**Crystals of space group P-6m2 that contain carbon: lattice parameter a and elastic constant C33**

This entry covers 7 crystals of space group P-6m2 that contain carbon. Their lattice parameter a and elastic constant C33 were calculated with PBEsol, using GPAW 26.7.0. Unlike the other columns, the mean atomic mass follows directly from the formula. Calculations of this kind do not show whether all of these crystals can be made. Some exist only on paper.

```
crystal    mean atomic mass (u)  a (Å)  C33 (GPa)
Ti4AlCdC2                 44.36   3.05        252
Ga3InC3                   51.43   3.45        245
Ge3C                      57.48   3.60        240
Ca2Y2As2C                 59.97   4.16        117
KAgMo2C2                  60.48   3.11        214
W2MoC3                    83.28   2.90        954
TaW2C3                    97.44   2.93        910
```

Sorting by lattice parameter a roughly sorts by elastic constant C33 in the opposite direction. The match is not exact. Ga3InC3 has a larger lattice parameter a than KAgMo2C2, at 3.45 Å against 3.11 Å. Yet its elastic constant C33 is higher, at 245 GPa against 214 GPa. The elastic constant C33 is highest for W2MoC3, with 954 GPa. It is lowest for Ca2Y2As2C, with 117 GPa.